### Crystals of two elements and their calculated band gap and density

I ran PBEsol+SOC calculations in the unnamed plane-wave code for 11 crystals of two elements, and the table gives the resulting band gap and density.

```json
[
  {"crystal": "Li2Se", "structure": "antifluorite", "band gap (eV)": 2.71, "density (g/cm³)": 2.94},
  {"crystal": "MgSe", "structure": "rock salt", "band gap (eV)": 1.63, "density (g/cm³)": 4.24},
  {"crystal": "CdF2", "structure": "fluorite", "band gap (eV)": 2.99, "density (g/cm³)": 6.40},
  {"crystal": "KBr", "structure": "rock salt", "band gap (eV)": 4.12, "density (g/cm³)": 2.81},
  {"crystal": "InTe", "structure": "rock salt", "band gap (eV)": 0.00, "density (g/cm³)": 6.89},
  {"crystal": "GaSb", "structure": "zinc blende", "band gap (eV)": 0.00, "density (g/cm³)": 5.55},
  {"crystal": "GaAs", "structure": "zinc blende", "band gap (eV)": 0.33, "density (g/cm³)": 5.30},
  {"crystal": "Ir2P", "structure": "antifluorite", "band gap (eV)": 0.00, "density (g/cm³)": 16.27},
  {"crystal": "CdS", "structure": "zinc blende", "band gap (eV)": 0.99, "density (g/cm³)": 4.86},
  {"crystal": "YTe", "structure": "rock salt", "band gap (eV)": 0.00, "density (g/cm³)": 6.40},
  {"crystal": "Bi2Se3", "structure": "R-3m", "band gap (eV)": 0.31, "density (g/cm³)": 7.66}
]
```

The density ranges from 2.81 g/cm³ for KBr to 16.27 g/cm³ for Ir2P. On the whole, the density runs against the band gap: where the band gap is larger, the density is usually lower. One departure from the trend: CdF2 has a larger band gap than CdS (2.99 eV versus 0.99 eV), while its density is higher (6.40 g/cm³ versus 4.86 g/cm³).